The density of states near the Fermi level and mean nearest-neighbour distance of crystals that contain niobium

For 9 crystals that contain niobium, the density of states near the Fermi level and mean nearest-neighbour distance were calculated with PBE, using Quantum ESPRESSO 7.5. The results are collected in the table that follows. Unlike the other columns, the mean atomic mass was not calculated but derived from each formula.

```
crystal,mean atomic mass (u),DOS within 0.2 eV of the Fermi level (states/eV per atom),mean nearest-neighbour distance (Å)
Nb3Ge (Cu3Au type),87.84,0.928,2.90
Nb6PdPt (P4/mmm),107.37,1.049,2.83
Nb2AgRu3 (R-3m),99.48,1.647,2.72
NbCo3 (Cu3Au type),67.43,0.963,2.57
ZrNbC2 (P-6m2),52.04,0.706,2.31
Zr2NbN3 (P-3m1),52.90,0.370,2.26
Ti2Ta2NbC5 (R3m),61.06,0.309,2.21
Zr2Nb2N3 (I4/mmm),58.61,0.477,2.18
Ti3NbN4 (P4/mmm),36.57,0.428,2.12
```

The largest mean nearest-neighbour distance in the table belongs to Nb3Ge (2.90 Å), the smallest to Ti3NbN4 (2.12 Å). Crystals with a higher mean atomic mass tend, on the whole, to have a larger mean nearest-neighbour distance as well. The trend fails for Ti2Ta2NbC5 against ZrNbC2: Ti2Ta2NbC5 leads in mean atomic mass (61.06 u against 52.04 u), but its mean nearest-neighbour distance is smaller (2.21 Å against 2.31 Å).